Below are 7 crystals of space group R3m with their elastic constant C44, elastic constant C33 and density. Each value was computed in UPET 0.3.1 at the PET-OMat-S level.

```
crystal     C44 (GPa)  C33 (GPa)  density (g/cm³)
TaNb3Co8        105.5      377.0            10.19
AlGa6Sb7         26.7       96.5             5.12
In5As3P2         24.7      102.2             5.04
CoCu4AgSn2       17.3      167.7             9.11
Zn3HgTe3Se       16.7       80.0             5.97
MnAlSbS          16.4       81.8             3.79
RbYBr2Cl2        11.6       26.4             3.39
```

A higher elastic constant C44 usually goes with a higher elastic constant C33 in this table. The trend fails for AlGa6Sb7 against CoCu4AgSn2. Elastic constant C44: 26.7 GPa and 17.3 GPa. Elastic constant C33: 96.5 GPa and 167.7 GPa. The elastic constant C33 of AlGa6Sb7 is lower despite the higher elastic constant C44. Of all entries, TaNb3Co8 shows the highest elastic constant C33, 377.0 GPa. At the other end is RbYBr2Cl2, with 26.4 GPa.